The values in the table were not taken from experiment but calculated with r2SCAN in VASP 6.6.1: they gave the minimum direct gap and maximum atomic spin moment of 6 crystals that contain manganese. We took the crystal structures as previously relaxed with PBE. We obtained the mean atomic mass from the formula of each crystal, not from the calculations.

| crystal | structure | mean atomic mass (u) | minimum direct gap (eV) | max. spin moment of an atom (μB) |
|---|---|---|---|---|
| MnCdSe2 | I-42d | 81.3 | 1.78 | 4.3 |
| CaLi3MnN3 | R-3 | 19.7 | 1.50 | 1.9 |
| MnSe | NiAs type | 67.0 | 1.54 | 4.3 |
| CaLi3MnAs3 | R-3 | 42.6 | 0.45 | 2.9 |
| CaLi3MnP3 | R-3 | 26.1 | 0.65 | 2.6 |
| SrMn2As2 | P-3m1 | 69.5 | 1.25 | 4.1 |

The values CaLi3MnN3 1.9 μB, CaLi3MnP3 2.6 μB, CaLi3MnAs3 2.9 μB showed the maximum atomic spin moment rising at each step as one element was taken further down its group. When the crystals were compared by maximum atomic spin moment and by mean atomic mass, a larger maximum atomic spin moment was mostly matched by a higher mean atomic mass. This did not hold for MnSe and SrMn2As2. Although the maximum atomic spin moment was larger for MnSe (4.3 μB) than for SrMn2As2 (4.1 μB), the mean atomic mass of MnSe (67.0 u) was lower than that of SrMn2As2 (69.5 u).